The table lists the Young's modulus and elastic constant C44 of 11 crystals that contain strontium, calculated with PET-OMat-S in UPET 0.3.1. Unlike the other columns, the mean atomic mass was fixed by the formula alone.

| crystal | structure | Young's modulus (GPa) | mean atomic mass (u) | C44 (GPa) |
|---|---|---|---|---|
| Sr2VMnO6 | P4/mmm | 198 | 37.7 | 89.64 |
| Sr2MnFeO6 | P4/mmm | 209 | 38.2 | 89.84 |
| SrCaCo2O4 | P4/mmm | 137 | 38.7 | 34.46 |
| Sr2NbAlO6 | P4/mmm | 260 | 39.1 | 105.17 |
| Sr4AlGa3Si4H4 | P3m1 | 100 | 43.9 | 42.55 |
| Sr2FeTeO6 | Fm-3m | 162 | 45.5 | 67.16 |
| SrTi2Si2 | P-3m1 | 45 | 47.9 | 28.70 |
| SrLi4Se2I2 | P4/mmm | 28 | 58.6 | 7.77 |
| SrCd3O4 | Pm-3m | 129 | 61.1 | 48.73 |
| Ba3Sr3V2N6 | P-6 | 43 | 61.5 | 30.25 |
| Sr2Zn5Cd5 | P-6m2 | 41 | 88.7 | 20.19 |

- Sr2NbAlO6 had the highest Young's modulus, 260 GPa, and SrLi4Se2I2 the lowest, 28 GPa.
- A higher elastic constant C44 tended to go with a higher Young's modulus.
- One exception was Sr4AlGa3Si4H4: its elastic constant C44 was higher than that of SrCaCo2O4 (42.55 GPa against 34.46 GPa), yet its Young's modulus was lower (100 GPa against 137 GPa).